Each of the 7 crystals of the CsCl type below appears with its density, formation energy and lattice parameter a, computed with PBEsol+SOC in the unnamed code.

| crystal | density (g/cm³) | formation energy (eV/atom) | a (Å) |
|---|---|---|---|
| TlP | 9.2 | 0.551 | 3.48 |
| TlAs | 10.1 | 0.324 | 3.59 |
| ThP | 10.1 | -1.245 | 3.51 |
| ThSn | 10.4 | -0.464 | 3.82 |
| ThSb | 10.7 | -0.850 | 3.81 |
| ThAs | 10.9 | -1.140 | 3.60 |
| ThBi | 12.5 | -0.583 | 3.88 |

In general, a larger lattice parameter a goes with a higher density in this table, though not in every case. For ThSn and ThAs, the tendency is reversed. Although ThSn has the larger lattice parameter a (3.82 Å against 3.60 Å), its density of 10.4 g/cm³ is lower than that of ThAs, 10.9 g/cm³. For lattice parameter a, the extremes are ThBi with 3.88 Å and TlP with 3.48 Å. Down one group of the periodic table, with all else unchanged, the lattice parameter a increases at every step: ThP 3.51 Å, ThAs 3.60 Å, ThSb 3.81 Å, ThBi 3.88 Å.